Crystals that contain lithium compared by volume per atom and Young's modulus

Below are the volume per atom and Young's modulus of 8 crystals that contain lithium, all calculated in CP2K at the PBE+D4 level.

```
crystal                     volume per atom (Å³)  Young's modulus (GPa)
Li2CdSiSe4 (I-4)                            23.9                  39.33
BaLiCl3 (cubic perovskite)                  22.9                  55.67
Li2Te (antifluorite)                        22.1                  47.63
Li2Se (antifluorite)                        17.5                  67.47
Li4SeS (R-3m)                               16.4                  72.21
Li2S (antifluorite)                         14.9                  83.32
BaLiH3 (cubic perovskite)                   12.4                  92.38
Li2O (antifluorite)                          8.1                 166.34
```

In most pairs of crystals, the one with the higher Young's modulus has the smaller volume per atom. The trend fails for BaLiCl3 against Li2Te. With the higher Young's modulus (55.67 GPa against 47.63 GPa), BaLiCl3 has the larger volume per atom (22.9 Å³ against 22.1 Å³). The volume per atom grows steadily down the group: Li2O 8.1 Å³, Li2S 14.9 Å³, Li2Se 17.5 Å³, Li2Te 22.1 Å³. The volume per atom ranges from 8.1 Å³ for Li2O to 23.9 Å³ for Li2CdSiSe4.